This covers 6 crystals of two elements. For each one the table gives mean nearest-neighbour distance and Fermi velocity, calculated with LDA in VASP.

```
crystal  structure  mean nearest-neighbour distance (Å)  mean Fermi velocity (×10⁵ m/s)
PdSe      P4_2/mmc                                2.413                            2.61
MnNi        P4/mmm                                2.449                            3.01
TiNb3       P4/mmm                                2.789                            3.96
TiGa        P4/mmm                                2.743                            4.25
InAg2          R3m                                2.840                           10.64
GeSb        P4/mmm                                2.866                           12.27
```

If you sort by mean nearest-neighbour distance, the Fermi velocity mostly rises along with it. A larger mean nearest-neighbour distance tends to mean a higher Fermi velocity. TiNb3 and TiGa go against this. TiNb3 has the larger mean nearest-neighbour distance of the two (2.789 Å against 2.743 Å), but its Fermi velocity is lower: 3.96 ×10⁵ m/s against 4.25 ×10⁵ m/s. Of all these crystals, GeSb has the largest mean nearest-neighbour distance and PdSe the smallest. The values are 2.866 Å and 2.413 Å.